**Table of outward shift of the neighbours, gap between filled and empty levels and maximum shift of a host atom for point defects in crystals that contain silicon**

The table below lists the outward shift of the neighbours, gap between filled and empty levels and maximum shift of a host atom of 8 point defects in crystals that contain silicon, all calculated with r2SCAN in VASP 6.6.1.

| crystal | crystal structure | defect | mean outward shift of neighbours (Å) | gap between filled and empty levels (eV) | max. shift of a host atom (Å) |
|---|---|---|---|---|---|
| Si3Ge3Sn2 | Pm | Ge-on-Si antisite (next to 1 Ge and 3 Sn), cell of 32 atoms | 0.033 | 0.048 | 0.0 |
| SiC | P6_3mc | C vacancy (site 1 of 2), cell of 31 atoms | 0.040 | 0.092 | 0.1 |
| SiGe4SnN8 | C2/m | Si-on-Ge antisite (6-fold site), cell of 28 atoms | −0.062 | 1.942 | 0.1 |
| Si5SnC6 | Cm | C vacancy (site 5 of 6), cell of 23 atoms | 0.063 | 0.000 | 0.1 |
| Si3N4 | P6_3/m | Si vacancy, cell of 27 atoms | 0.133 | 0.000 | 0.2 |
| Si5GeN8 | Pm | Si vacancy (site 2 of 5), cell of 27 atoms | 0.102 | 0.000 | 0.3 |
| Hf3Si3P8 | C2 | P vacancy (site 4 of 4), cell of 27 atoms | 0.123 | 0.000 | 0.3 |
| SiO2 | C2/c | O vacancy (site 5 of 5), cell of 23 atoms | −0.282 | 6.204 | 0.4 |

In this set, the Ge-on-Si antisite in Si3Ge3Sn2 has the smallest maximum shift of a host atom, at 0.0 Å, and the O vacancy in SiO2 the largest maximum shift of a host atom, at 0.4 Å. Knowing the maximum shift of a host atom of a crystal in this table tells one little about its outward shift of the neighbours. Averaged over the 3 entries that contain tin, the maximum shift of a host atom comes to 0.1 Å, against 0.3 Å for the remaining crystals.